Formation energy and elastic constant C44 calculated for crystals that contain carbon

Calculations with MACE-MPA-0, run in MACE, gave the formation energy and elastic constant C44 of 7 crystals that contain carbon, which are listed in the table.

| crystal | formation energy (eV/atom) | C44 (GPa) |
|---|---|---|
| Sc2Hf3C4N (R3m) | -1.035 | 141.5 |
| Ta2NbVC2 (P3m1) | -0.562 | 82.9 |
| Ru4Si3C (R3) | -0.229 | 53.6 |
| TiVC (R3m) | -0.535 | 16.4 |
| TiVSiC (R3m) | -0.602 | 65.9 |
| ScAl2CNO (R-3m) | -1.697 | 113.7 |
| Ti3AlC2 (P6_3/mmc) | -0.818 | 91.4 |

Crystals with a higher elastic constant C44 mostly had a lower formation energy. The tendency did not hold for Sc2Hf3C4N and ScAl2CNO. Although the elastic constant C44 of Sc2Hf3C4N was higher (141.5 GPa, compared with 113.7 GPa), its formation energy came out higher (-1.035 eV/atom, compared with -1.697 eV/atom). The highest elastic constant C44 in the table was found for Sc2Hf3C4N (141.5 GPa), the lowest elastic constant C44 for TiVC (16.4 GPa).